### Results for crystals that contain lithium: transverse speed of sound, minimum optical phonon frequency and effective electron mass

Below are 12 crystals that contain lithium with their transverse speed of sound, minimum optical phonon frequency and effective electron mass, as calculated in GPAW 26.7.0 with LDA.

```
crystal                transverse speed of sound (km/s)  min. optical phonon at Γ (cm⁻¹)  electron mass (mₑ)
LiGaSe2 (I-42d)                                   2.013                             65.2               0.226
NaLiSe (P4/nmm)                                   2.641                            102.0               0.227
Li2ZnSnS4 (I-42m)                                 2.407                             90.8               0.244
NaLi2As (Heusler)                                 3.171                            159.7               0.285
BaLiBi (P6_3/mmc)                                 1.989                             55.0               0.303
NaLi2P (Heusler)                                  4.109                            195.9               0.304
LiYTe2 (R-3m)                                     2.077                             96.6               0.346
LiAlSe2 (R-3m)                                    3.073                            111.2               0.406
Li6MgCl8 (Fm-3m)                                  3.187                            122.5               0.409
CaLiBi (half-Heusler)                             1.734                            176.2               0.487
LiAlS2 (R-3m)                                     4.412                            198.1               0.504
SrLiAs (P-6m2)                                    2.744                             99.1               0.827
```

There is a rough trend that the minimum optical phonon frequency is higher where the transverse speed of sound is higher. SrLiAs and CaLiBi go the other way. Although the transverse speed of sound of SrLiAs (2.744 km/s) is higher than that of CaLiBi (1.734 km/s), the minimum optical phonon frequency of SrLiAs (99.1 cm⁻¹) is lower than that of CaLiBi (176.2 cm⁻¹). LiAlS2 comes out with the highest minimum optical phonon frequency, at 198.1 cm⁻¹, while BaLiBi has the lowest minimum optical phonon frequency, at 55.0 cm⁻¹.